# Table of formation energy, mean nearest-neighbour distance and band gap for crystals that contain zirconium

The table below lists the formation energy, mean nearest-neighbour distance and band gap of 11 crystals that contain zirconium, which I calculated with PBE in the unnamed plane-wave code. I derived the mean atomic mass from the chemical formula, not from the calculations.

```
crystal	formation energy (eV/atom)	mean nearest-neighbour distance (Å)	mean atomic mass (u)	band gap (eV)
ZrZnSeC (P3m1)	0.009	2.19	61.9	0.63
KYZr2O6 (Amm2)	-3.119	2.15	40.6	3.71
ZrTiS4 (P4/nbm)	-1.192	2.40	44.6	0.29
Zr2NbMo3N6 (P3m1)	-0.745	2.18	53.9	0.00
ZrHf2SiO8 (Pmmm)	-3.031	1.99	50.4	1.95
Sr2ZrSnO6 (P4/mbm)	-2.742	2.19	48.1	2.71
ZrGa2WO8 (Amm2)	-2.130	1.82	45.2	3.25
ZrHfSi2 (P2_1/m)	-0.880	2.60	81.5	0.00
ZrCdSeC (P3m1)	0.027	2.23	73.7	0.93
Zr4Pd3PtSiGe3 (Pm)	-0.965	2.62	93.8	0.00
ZrHf3CN3 (R3m)	-1.543	2.28	85.1	0.00
```

Looking at the mean nearest-neighbour distances and band gaps together, a larger mean nearest-neighbour distance is mostly accompanied by a smaller band gap. The tendency does not hold for ZrCdSeC and Zr2NbMo3N6. The mean nearest-neighbour distance of ZrCdSeC is larger (2.23 Å, against 2.18 Å for Zr2NbMo3N6). Its band gap is larger (0.93 eV, against 0.00 eV). The mean nearest-neighbour distance of Zr2NbMo3N6 (2.18 Å) is close to that of Sr2ZrSnO6 (2.19 Å), whereas the band gap is 0.00 eV for Zr2NbMo3N6 and 2.71 eV for Sr2ZrSnO6. Zr4Pd3PtSiGe3 has the largest mean nearest-neighbour distance in the table, at 2.62 Å, while the smallest mean nearest-neighbour distance, 1.82 Å, belongs to ZrGa2WO8. As is usual for PBE, the calculated band gaps are likely smaller than measured values. Whether all of these crystals can be prepared is not something these calculations show. Several exist only as hypothetical structures.